## Table of gap between filled and empty levels and maximum atomic spin moment for point defects in crystals that contain selenium

The table below lists gap between filled and empty levels and maximum atomic spin moment for 7 point defects in crystals that contain selenium. These are calculated values, obtained with r2SCAN using the unnamed code.

| crystal | crystal structure | defect | gap between filled and empty levels (eV) | max. spin moment of an atom (μB) |
|---|---|---|---|---|
| ZnSe | zinc blende | middle pair of Fe dopants, cell of 54 atoms | 0.635 | 3.438 |
| ZrSe2 | P2_1/c | 6.25% Nb | 0.352 | 0.650 |
| In2Se3 | – | As-doped, sheet, cell of 30 atoms | 0.561 | 0.332 |
| MgSe | rock salt | Bi-doped, cell of 54 atoms | 0.000 | 0.317 |
| WTeSe | – | Bi-doped, sheet, cell of 36 atoms | 0.274 | 0.270 |
| Ga2CdSe4 | I-4 | Ga vacancy (site 1 of 2), cell of 34 atoms | 0.000 | 0.128 |
| MgPSe3 | – | 12.5% Si, sheet | 0.000 | 0.076 |

On the whole, the maximum atomic spin moment rises along with the gap between filled and empty levels: where the gap between filled and empty levels is larger, the maximum atomic spin moment is usually larger too. As-doped In2Se3 and ZrSe2 with 6.25% Nb are a case where the trend breaks. Although As-doped In2Se3 has the larger gap between filled and empty levels, at 0.561 eV versus 0.352 eV, its maximum atomic spin moment is smaller, at 0.332 μB versus 0.650 μB.